Listed here are 11 films that contain tungsten with their work function and density of states near the Fermi level, calculated with r2SCAN in VASP. We took the structures from earlier relaxations with PBE.

| crystal | crystal structure | film | work function (eV) | DOS within 0.2 eV of the Fermi level (states/eV per atom) |
|---|---|---|---|---|
| Nb3W3S2O10(100) | – | 11 Å, S at the surface | 5.04 | 0.5 |
| PtW(001) | Pmma | 19.9 Å | 5.21 | 0.7 |
| HfWO4(010) | Cmmm | 10.5 Å | 3.40 | 0.7 |
| NbWO4(100) | Cmmm | 7.0 Å | 5.21 | 0.8 |
| WMo6(110) | C2/m | 8.7 Å | 4.34 | 0.9 |
| RuWN(100) | P4/nmm | 7.1 Å | 4.59 | 0.6 |
| AgW2(11-20) | CdI2 type | 11.6 Å | 4.97 | 0.8 |
| Cu5W(10-10) | P6_322 | 7.8 Å | 4.18 | 0.8 |
| TaW2(10-10) | – | 8 Å, W at the surface | 4.29 | 0.9 |
| WMoSi2Ge2(110) | P4mm | 4.6 Å | 4.60 | 0.7 |
| NbW(010) | Cmmm | 6.8 Å | 4.77 | 1.0 |

The density of states near the Fermi level and the work function show no clear relation in this table. Averaged over the 3 crystals that contain niobium, the work function is 5.01 eV. The other crystals average 4.45 eV.